# Calculated band gap and ionisation energy for films that contain magnesium

The table lists 14 films that contain magnesium. For each, it gives the band gap and ionisation energy. All values were calculated with HSE06 in VASP. Before these calculations, the structures were relaxed. The method for that step was PBEsol.

| crystal | crystal structure | film | band gap (eV) | ionisation energy (eV) |
|---|---|---|---|---|
| MgCdSeS(11-20) | R3m | 8.3 Å | 3.24 | 6.814 |
| MgH2(100) | rutile | 6.7 Å | 4.26 | 6.651 |
| MgHg2SeS2(11-20) | P3m1 | 4.2 Å | 3.32 | 6.605 |
| MgO(001) | – | 10 Å, Mg at the surface | 4.97 | 6.351 |
| Mg2TeS(11-20) | P3m1 | 10.7 Å | 3.26 | 6.186 |
| Mg3TeSeS(100) | Imm2 | 6.4 Å | 2.98 | 5.991 |
| MgGeAs2(110) | I-42d | 4.2 Å | 1.71 | 5.794 |
| Mg3BrF5(110) | – | 10 Å, Br at the surface | 2.37 | 5.638 |
| Mg3Ge2O5(001) | – | 10 Å, Ge at the surface | 2.71 | 5.598 |
| Mg3Te2S(11-20) | P-3m1 | 10.0 Å | 1.20 | 5.112 |
| KMg3Tl2Bi3(100) | – | 7 Å, Tl at the surface | 0.61 | 4.655 |
| Mg3P2(0001) | P-3m1 | 13.0 Å | 2.43 | 4.262 |
| MgScGa(110) | – | 9 Å, Sc at the surface | 0.41 | 4.164 |
| LiMgAs(100) | P4/nmm | 11.8 Å | 0.24 | 3.807 |

The top value of the ionisation energy belongs to MgCdSeS(11-20): 6.814 eV. The bottom value belongs to LiMgAs(100): 3.807 eV. Compare the ionisation energy with the band gap. Crystals with a higher ionisation energy mostly have a larger band gap too. This is a tendency, not a rule. An exception is MgCdSeS(11-20) compared with MgO(001). Its ionisation energy is higher: 6.814 eV versus 6.351 eV. Its band gap is smaller: 3.24 eV versus 4.97 eV. 3 of the crystals contain selenium. Their mean ionisation energy is 6.470 eV. For the others it is 5.293 eV.